Listed here are 12 crystals that contain manganese together with their density, net spin moment per atom and density of states near the Fermi level, each obtained from a PBE calculation in VASP.

| crystal | density (g/cm³) | net moment per atom (μB) | DOS within 0.2 eV of the Fermi level (states/eV per atom) |
|---|---|---|---|
| NbMnRu2 (Heusler) | 9.8 | 1.0 | 0.743 |
| MnZnH4 (Cmmm) | 4.3 | 0.5 | 0.271 |
| Mn2FeCo2 (I4/mmm) | 8.8 | 0.8 | 1.433 |
| MnGaPtRu (F-43m) | 12.3 | 1.0 | 0.612 |
| Mn2ZnCd (P4/mmm) | 7.7 | 1.6 | 0.828 |
| Mn3Fe2 (I4/mmm) | 8.3 | 1.4 | 1.229 |
| Mn2AsP (Pmc2_1) | 6.8 | 0.8 | 0.524 |
| MnPd3 (I4/mmm) | 10.3 | 1.2 | 0.867 |
| Sc3MnBC3 (Cm) | 4.2 | 0.2 | 0.507 |
| MnPtSiGe (P2_1) | 10.2 | 0.3 | 0.490 |
| ScMn2CuS4 (P4/mmm) | 4.5 | 0.3 | 0.478 |
| Na2Mn2BiAs (P4mm) | 5.2 | 1.3 | 0.618 |

Among these crystals, Mn2ZnCd has the largest net spin moment per atom, at 1.6 μB, and Sc3MnBC3 the smallest, at 0.2 μB. As a rule, though with some exceptions, the crystals with the larger net spin moments per atom also have the higher densities of states near the Fermi level. For Na2Mn2BiAs (net spin moment per atom 1.3 μB, density of states near the Fermi level 0.618 states/eV per atom) and Mn2FeCo2 (net spin moment per atom 0.8 μB, density of states near the Fermi level 1.433 states/eV per atom), the tendency fails: the larger net spin moment per atom belongs to Na2Mn2BiAs, yet its density of states near the Fermi level is lower.